Films that contain magnesium: calculated band gap, ionisation energy, electron affinity and surface energy

Here you find 11 films that contain magnesium with their band gap, ionisation energy, electron affinity and surface energy, each calculated with r2SCAN in VASP.

| crystal | crystal structure | film | band gap (eV) | ionisation energy (eV) | electron affinity (eV) | surface energy (J/m²) |
|---|---|---|---|---|---|---|
| MgSe(11-20) | wurtzite | 10.6 Å | 3.5 | 6.519 | 3.036 | 0.51 |
| MgZn4S5(100) | Imm2 | 5.7 Å | 3.1 | 6.268 | 3.180 | 0.60 |
| MgBeHgS3(11-20) | P3m1 | 3.9 Å | 2.9 | 6.169 | 3.310 | 0.24 |
| MgZn2Se3(11-20) | P3m1 | 8.1 Å | 2.7 | 6.136 | 3.436 | 0.44 |
| Mg5Te3Se2(100) | C2/m | 18.3 Å | 1.7 | 5.366 | 3.685 | 0.38 |
| Mg2PCl(11-20) | P-6m2 | 6.7 Å | 2.1 | 5.006 | 2.925 | 0.37 |
| MgZnO2(11-20) | R-3m | 4.5 Å | 0.4 | 4.534 | 4.094 | 2.24 |
| Mg4Zn3O7(100) | C2/m | 9.5 Å | 2.1 | 4.420 | 2.296 | 1.45 |
| Mg3P2(111) | Pn-3m | 10.4 Å | 1.8 | 4.286 | 2.534 | 0.49 |
| MgSiN2(11-20) | R-3m | 4.2 Å | 0.9 | 4.091 | 3.236 | 2.86 |
| Mg2Sn(111) | antifluorite | 3.9 Å | 0.7 | 3.794 | 3.098 | 0.56 |

You can see a tendency for the ionisation energy to be higher where the band gap is larger. Mg4Zn3O7(100) does not fit this tendency: its band gap is larger than that of Mg5Te3Se2(100) (2.1 eV against 1.7 eV), yet its ionisation energy is lower, 4.420 eV against 5.366 eV. If you average the ionisation energy over the 3 crystals that contain selenium, you get 6.007 eV. For the remaining crystals you get 4.821 eV.